Calculations with PBEsol, run in Quantum ESPRESSO 7.5, provide the surface energy, density of states near the Fermi level and work function of the 9 films with (110) faces listed below.

```json
[
  {"crystal": "Ru(110)", "crystal structure": "fcc", "film": "8.0 Å", "surface energy (J/m²)": 3.3, "DOS within 0.2 eV of the Fermi level (states/eV per atom)": 1.199, "work function (eV)": 4.384},
  {"crystal": "WMo2(110)", "crystal structure": "I4/mmm", "film": "4.4 Å", "surface energy (J/m²)": 3.2, "DOS within 0.2 eV of the Fermi level (states/eV per atom)": 0.966, "work function (eV)": 4.539},
  {"crystal": "ScNbGa2(110)", "crystal structure": "P4/mmm", "film": "6.1 Å", "surface energy (J/m²)": 1.4, "DOS within 0.2 eV of the Fermi level (states/eV per atom)": 0.935, "work function (eV)": 3.906},
  {"crystal": "IrO2(110)", "crystal structure": "rutile", "film": "9.5 Å", "surface energy (J/m²)": 1.7, "DOS within 0.2 eV of the Fermi level (states/eV per atom)": 0.672, "work function (eV)": 5.971},
  {"crystal": "W2MoSi6(110)", "crystal structure": "Fmmm", "film": "5.9 Å", "surface energy (J/m²)": 2.8, "DOS within 0.2 eV of the Fermi level (states/eV per atom)": 0.547, "work function (eV)": 4.907},
  {"crystal": "YZnPt(110)", "crystal structure": "I4mm", "film": "7.5 Å", "surface energy (J/m²)": 1.0, "DOS within 0.2 eV of the Fermi level (states/eV per atom)": 0.537, "work function (eV)": 3.636},
  {"crystal": "Mg2CdAu(110)", "crystal structure": "Heusler", "film": "4.7 Å", "surface energy (J/m²)": 0.8, "DOS within 0.2 eV of the Fermi level (states/eV per atom)": 0.387, "work function (eV)": 3.966},
  {"crystal": "W6C5(110)", "crystal structure": "C2/m", "film": "8.7 Å", "surface energy (J/m²)": 2.4, "DOS within 0.2 eV of the Fermi level (states/eV per atom)": 0.371, "work function (eV)": 4.450},
  {"crystal": "CdSe(110)", "crystal structure": "rock salt", "film": "8.0 Å", "surface energy (J/m²)": 0.5, "DOS within 0.2 eV of the Fermi level (states/eV per atom)": 0.079, "work function (eV)": 5.020}
]
```

A higher surface energy is usually accompanied by a higher density of states near the Fermi level in this table. An exception is W2MoSi6(110) compared with ScNbGa2(110). Its surface energy is higher: 2.8 J/m² versus 1.4 J/m². Its density of states near the Fermi level is lower: 0.547 states/eV per atom versus 0.935 states/eV per atom. Splitting the table into the 3 crystals that contain tungsten and the remainder gives mean surface energies of 2.8 J/m² and 1.4 J/m², respectively. Of all the entries, Ru(110) shows the highest surface energy (3.3 J/m²) and CdSe(110) the lowest (0.5 J/m²).